## Computed elastic constant C13 and maximum zone-centre phonon frequency without LO shift of crystals that contain niobium

Using the unnamed code with rVV10, we calculated the elastic constant C13 and maximum zone-centre phonon frequency without LO shift of 11 crystals that contain niobium, and the results are collected in the table.

| crystal | C13 (GPa) | max. phonon at Γ, no LO shift (cm⁻¹) |
|---|---|---|
| Hf3NbS8 (P-3m1) | 11.6 | 329 |
| NbFeTe2Se2 (P-6m2) | 17.3 | 260 |
| NbSn3S8 (P-3m1) | 16.3 | 322 |
| NbWSe4 (P-6m2) | 13.1 | 295 |
| NbWMo2S8 (P-6m2) | 12.4 | 433 |
| TiNbSe (P4/nmm) | 27.9 | 246 |
| NbPt3S8 (P-3m1) | 26.5 | 328 |
| NbWS4 (P-6m2) | 11.4 | 397 |
| NbWTe4 (P-6m2) | 16.6 | 244 |
| NbSbSe4 (P-6m2) | 18.6 | 247 |
| NbRuS4 (P-6m2) | 12.1 | 381 |

In general, a higher elastic constant C13 goes with a lower maximum zone-centre phonon frequency without LO shift in this table. For NbPt3S8 (elastic constant C13 26.5 GPa, maximum zone-centre phonon frequency without LO shift 328 cm⁻¹) and NbWTe4 (elastic constant C13 16.6 GPa, maximum zone-centre phonon frequency without LO shift 244 cm⁻¹), the tendency fails: the higher elastic constant C13 belongs to NbPt3S8, yet its maximum zone-centre phonon frequency without LO shift is higher. For NbWS4 397 cm⁻¹, NbWSe4 295 cm⁻¹, NbWTe4 244 cm⁻¹, where one element moves down its group, the maximum zone-centre phonon frequency without LO shift goes down at every step. Averaged over the 6 crystals that contain sulfur, the maximum zone-centre phonon frequency without LO shift is 365 cm⁻¹. For the rest, it is 258 cm⁻¹.